Calculated with PET-OMat-S in UPET, the maximum zone-centre phonon frequency without LO shift, elastic constant C44 and elastic constant C33 of 15 crystals that contain arsenic are collected in the table below.

```
crystal	max. phonon at Γ, no LO shift (cm⁻¹)	C44 (GPa)	C33 (GPa)
B4As2PN (P-42m)	832	158	322.1
VPb2AsO6 (P4/mmm)	493	78	222.2
Al2B2AsN3 (P3m1)	1053	75	450.5
CoRhAs (P-62m)	286	61	187.1
Al4SbAs2P (P-42m)	380	47	98.0
Cd2GePbAs4 (I-4)	231	27	61.0
Al3GaSb3As (R3m)	347	27	105.5
Ga4InSb3As2 (R3m)	240	25	97.6
LiFeAsO4 (I-4)	763	24	54.2
Zn6AsP3 (R-3m)	288	22	101.3
MgGeAsP (R3m)	333	21	104.6
SrAg2As2 (P4/nmm)	199	18	89.9
RbSr3AsSe2 (P4/mmm)	178	11	92.1
Al2SbAs (P4/mmm)	262	8	134.2
Al3AsSe3 (R3m)	272	5	27.1
```

Crystals with a higher elastic constant C44 mostly have a higher maximum zone-centre phonon frequency without LO shift as well. An exception is CoRhAs against LiFeAsO4: CoRhAs has the higher elastic constant C44 of the two (61 GPa against 24 GPa), yet its maximum zone-centre phonon frequency without LO shift of 286 cm⁻¹ is lower than that of LiFeAsO4 (763 cm⁻¹). Of all entries, Al2B2AsN3 shows the highest maximum zone-centre phonon frequency without LO shift and RbSr3AsSe2 the lowest, with 1053 cm⁻¹ and 178 cm⁻¹ respectively.

These results do not show whether each crystal can be made. Some are known only on paper.